## Density and effective electron mass for crystals that contain ruthenium

For 7 crystals that contain ruthenium, CP2K calculations at the PBE level give the density and effective electron mass shown below.

| crystal | density (g/cm³) | electron mass (mₑ) |
|---|---|---|
| RuAs2 (Pnnm) | 8.02 | 0.80 |
| TiAlRuBiO6 (R3) | 6.92 | 3.10 |
| TiRuTe (half-Heusler) | 7.83 | 0.63 |
| TiAl2Ru (F-43m) | 5.77 | 0.40 |
| RuOsAs4 (P2/m) | 9.37 | 0.32 |
| RuP2 (Pnnm) | 6.09 | 0.73 |
| TiRuO3 (R3c) | 6.25 | 1.27 |

Effective electron mass ranges from 0.32 mₑ for RuOsAs4 to 3.10 mₑ for TiAlRuBiO6. In this table, effective electron mass and density show no clear relation.